## Films with (11-20) faces: band gap and ionisation energy

Calculations with PBEsol, run in VASP 6.6.1, supply the band gap and ionisation energy of the 6 films with (11-20) faces in the table.

| crystal | crystal structure | film | band gap (eV) | ionisation energy (eV) |
|---|---|---|---|---|
| AlGaBi2(11-20) | P3m1 | 8.9 Å | 0.61 | 4.5 |
| Al3AsN2(11-20) | P3m1 | 6.5 Å | 0.48 | 4.6 |
| AgInTe2(11-20) | R3m | 6.9 Å | 0.37 | 5.0 |
| Al4PN3(11-20) | P3m1 | 4.9 Å | 1.40 | 5.1 |
| ScAgS2(11-20) | R3m | 7.4 Å | 1.63 | 5.7 |
| CdS(11-20) | wurtzite | 4.1 Å | 2.37 | 6.2 |

CdS(11-20) has the highest ionisation energy in the table, 6.2 eV, and AlGaBi2(11-20) the lowest, 4.5 eV. A higher ionisation energy usually goes with a larger band gap, although the trend is not strict.

One exception involves AgInTe2(11-20) and AlGaBi2(11-20). Although AgInTe2(11-20) has the higher ionisation energy, with 5.0 eV against 4.5 eV, its band gap of 0.37 eV is smaller than that of AlGaBi2(11-20), 0.61 eV. The 3 crystals that contain aluminium have a mean ionisation energy of 4.7 eV, the others one of 5.6 eV.